This entry records calculated mean nearest-neighbour distance, formation energy and density for 8 crystals that contain indium. All values were obtained with PBEsol as implemented in the unnamed code.

| crystal | mean nearest-neighbour distance (Å) | formation energy (eV/atom) | density (g/cm³) |
|---|---|---|---|
| Al5InSb6 (P3m1) | 2.680 | −0.0957 | 4.520 |
| Al6In2As5N3 (Pm) | 2.128 | −0.4272 | 4.602 |
| Al2GaInSe6 (Cm) | 2.447 | −0.5938 | 5.022 |
| AlGaIn2Sb2As2 (Fmm2) | 2.578 | −0.1531 | 5.261 |
| In3SbAsP (Cm) | 2.610 | −0.1387 | 5.426 |
| Ga3In5Sb8 (I-4m2) | 2.715 | −0.0654 | 5.640 |
| AlInBiP (R3m) | 2.580 | −0.0003 | 5.641 |
| La2ScInO6 (P2_1/c) | 2.154 | −3.0912 | 6.571 |

In most cases, a crystal with a larger mean nearest-neighbour distance also has a higher formation energy. The tendency does not hold for Al5InSb6 and AlInBiP. Although the mean nearest-neighbour distance of Al5InSb6 is larger (2.680 Å, compared with 2.580 Å), its formation energy of −0.0957 eV/atom is lower than the −0.0003 eV/atom of AlInBiP. The largest mean nearest-neighbour distance in the table belongs to Ga3In5Sb8, at 2.715 Å. The smallest belongs to Al6In2As5N3, at 2.128 Å.